## Table of degree of spin polarisation near the Fermi level, density of states near the Fermi level and maximum atomic spin moment for crystals of three elements

The table lists the degree of spin polarisation near the Fermi level, density of states near the Fermi level and maximum atomic spin moment of 11 crystals of three elements, calculated with r2SCAN in GPAW. The geometries come from a prior relaxation with PBE+D3(BJ). Mean atomic masses follow directly from the formulas and are not calculation results.

```
crystal          degree of spin polarisation (%)  DOS within 0.2 eV of the Fermi level (states/eV per atom)  max. spin moment of an atom (μB)  mean atomic mass (u)
VInTe4 (P2/m)                                 15                                                       0.65                              1.55                 112.7
TaReSe4 (P-6m2)                               20                                                       0.57                              0.55                 113.8
Re2TeS3 (P3m1)                                28                                                       0.57                              0.64                  99.4
VAsBr (P3m1)                                  64                                                       0.51                              1.13                  68.6
VBiS4 (P-6m2)                                 17                                                       0.50                              1.16                  64.7
YMoSe3 (P3m1)                                 27                                                       0.45                              1.73                  84.4
VSbTe4 (P-6m2)                                22                                                       0.38                              1.27                 113.9
HfVSe4 (P2/m)                                 64                                                       0.35                              1.41                  90.9
VSeS (P-6m2)                                  29                                                       0.24                              0.99                  54.0
VSeS (P6_3mc)                                 31                                                       0.18                              0.94                  54.0
VMoS4 (P-6m2)                                 53                                                       0.14                              0.92                  45.9
```

Within these crystals, the mean atomic mass gives little guide to the maximum atomic spin moment. Grouping the crystals by whether they contain sulfur gives a mean maximum atomic spin moment of 0.93 μB for the 5 that do and 1.27 μB for the others.